**Volume per atom, density and band gap computed for crystals that contain zinc**

The table lists volume per atom, density and band gap for 6 crystals that contain zinc, calculated with PBE in SIESTA 5.4.2.

| crystal | structure | volume per atom (Å³) | density (g/cm³) | band gap (eV) |
|---|---|---|---|---|
| Mg5Zn5AgAu | Pm | 18.262 | 5.71 | 0.0 |
| ZnCoO2 | R-3m | 9.816 | 6.61 | 0.0 |
| Zn3CdO4 | Pm-3m | 11.056 | 6.99 | 0.0 |
| Zn4SnO5 | Imm2 | 13.519 | 5.65 | 0.2 |
| MgZn4O5 | Imm2 | 12.276 | 4.95 | 1.2 |
| ZnSi2SnO7 | C2 | 11.747 | 4.53 | 2.8 |

Band gap and density tend to move in opposite directions in this table.

Band gaps calculated with PBE are usually smaller than measured ones.